Using the unnamed code with r2SCAN+D3(BJ)-ATM, we computed the volume per atom and lattice parameter c of 7 crystals of space group Cm that contain tellurium, and the table reports the results. Unlike the other columns, the mean atomic mass is fixed by the formula and was not calculated.

```
crystal       volume per atom (Å³)   c (Å)  mean atomic mass (u)
Bi2Sb2Te3Se3                  31.1  7.2954                 128.1
In3BiTe5Se                    30.9  7.9729                 127.0
Mg3Zn5Te8                     30.1  7.2118                  88.8
Ga4Te3S                       28.5  6.8400                  86.7
Ga4Te2SeS                     27.0  6.6689                  80.6
Al2GaInTeSe3                  27.7  6.7580                  75.4
Ga4TeSe2S                     25.5  6.5584                  74.6
```

In general, the volume per atom is larger where the lattice parameter c is larger, with some exceptions. Compared with Bi2Sb2Te3Se3, In3BiTe5Se has a larger lattice parameter c (7.9729 Å versus 7.2954 Å) but a volume per atom that is smaller (30.9 Å³ versus 31.1 Å³), contrary to the general tendency.

Among these crystals, In3BiTe5Se has the largest lattice parameter c, 7.9729 Å, and Ga4TeSe2S the smallest, 6.5584 Å. Averaged over the 4 crystals that contain gallium, the lattice parameter c is 6.7063 Å. For the remaining crystals, the average is 7.4934 Å.